We calculated elastic constant C44 and elastic constant C12 for 16 crystals of two elements with PBEsol+D3, using SIESTA 5.4.2, and put the results in the table below.

| crystal | structure | C44 (GPa) | C12 (GPa) |
|---|---|---|---|
| KH | rock salt | 9 | 5 |
| NaH | rock salt | 23 | 11 |
| MgI2 | CdI2 type | 8 | 16 |
| InTe | P6_3/mmc | 13 | 20 |
| Na2O | Pn-3m | 12 | 34 |
| InSb | zinc blende | 27 | 36 |
| ZnTe | wurtzite | 17 | 49 |
| AlP | zinc blende | 59 | 67 |
| BP | zinc blende | 184 | 77 |
| ZnS | zinc blende | 54 | 83 |
| CdO | zinc blende | 28 | 108 |
| ZnO | P4_2/mnm | 32 | 121 |
| GaN | zinc blende | 142 | 141 |
| AlN | rock salt | 316 | 154 |
| AlN | zinc blende | 179 | 160 |
| Si3N4 | I-43d | 212 | 197 |

Of all the crystals listed, Si3N4 comes out with the highest elastic constant C12, 197 GPa, while KH has the lowest, 5 GPa. Roughly speaking, crystals with a higher elastic constant C44 tend to have a higher elastic constant C12 too. One exception is NaH against Na2O: NaH has the higher elastic constant C44 (23 GPa versus 12 GPa), but its elastic constant C12 is lower, 11 GPa versus 34 GPa. Averaged over the 4 crystals that contain nitrogen, elastic constant C12 comes to 163 GPa. For all the others it's 52 GPa.